**Point defects in crystals that contain sulfur: gap between filled and empty levels and maximum atomic spin moment**

Listed below are the gap between filled and empty levels and maximum atomic spin moment of 8 point defects in crystals that contain sulfur. The numbers come from calculations with HSE06@PBE as the method and GPAW as the code. All calculations start from structures that were relaxed earlier with PBE+D3(BJ).

| crystal | crystal structure | defect | gap between filled and empty levels (eV) | max. spin moment of an atom (μB) |
|---|---|---|---|---|
| Bi2SO5 | Aem2 | Sn-doped, cell of 32 atoms | 1.39 | 0.286 |
| SnS2 | CdI2 type | N-doped, +1.6% biaxial strain in the (0001) plane, cell of 27 atoms | 1.26 | 0.276 |
| ZrSnS4 | P3m1 | N-doped, cell of 36 atoms | 1.23 | 0.265 |
| Se2S7 | P1 | 25% As | 0.97 | 0.239 |
| Sb2SeSI2 | Pmn2_1 | Si-doped, cell of 24 atoms | 1.06 | 0.220 |
| GaSBr | Pmmn | Ga vacancy, cell of 23 atoms | 0.76 | 0.178 |
| ZrSn2SeS5 | P3m1 | 2.86% As | 0.59 | 0.167 |
| SbSBr | Pnma | Sb vacancy, cell of 23 atoms | 0.60 | 0.135 |

Crystals with a larger gap between filled and empty levels tend to have a larger maximum atomic spin moment as well. Si-doped Sb2SeSI2 and Se2S7 with 25% As go against this tendency: Si-doped Sb2SeSI2 has the larger gap between filled and empty levels (1.06 eV against 0.97 eV), yet its maximum atomic spin moment is smaller, 0.220 μB against 0.239 μB. The largest maximum atomic spin moment in this set belongs to Sn-doped Bi2SO5 (0.286 μB) and the smallest to the Sb vacancy in SbSBr (0.135 μB).